The table below gives calculated densities of states near the Fermi level for 8 crystals of space group P3m1, obtained with PBEsol as implemented in VASP 6.6.1. Structures were taken as relaxed with PBE prior to the calculations reported here. Mean atomic mass depends only on the formula, so it is listed as given rather than computed.

```
crystal     DOS within 0.2 eV of the Fermi level (states/eV per atom)  mean atomic mass (u)
Al2Ga2PN3                                                         0.1                    33
Al2Ga2AsN3                                                        0.2                    39
ZnAl2GeC                                                          0.4                    41
Al2Ga2SbN3                                                        0.2                    45
CaTiTeO2                                                          0.3                    50
K2Sn2CS                                                           0.8                    60
CaAl2SiPb                                                         0.3                    66
K2Pb2CS                                                           0.8                    89
```

Taking only the 3 crystals that contain carbon, the mean density of states near the Fermi level comes to 0.7 states/eV per atom. The other crystals give a mean of 0.2 states/eV per atom. Crystals with a higher mean atomic mass generally also have a higher density of states near the Fermi level, although the pattern is not without exceptions. One counter-example is CaTiTeO2, whose mean atomic mass of 50 u is higher than the 41 u of ZnAl2GeC. Even so, its density of states near the Fermi level is lower, at 0.3 states/eV per atom compared with 0.4 states/eV per atom.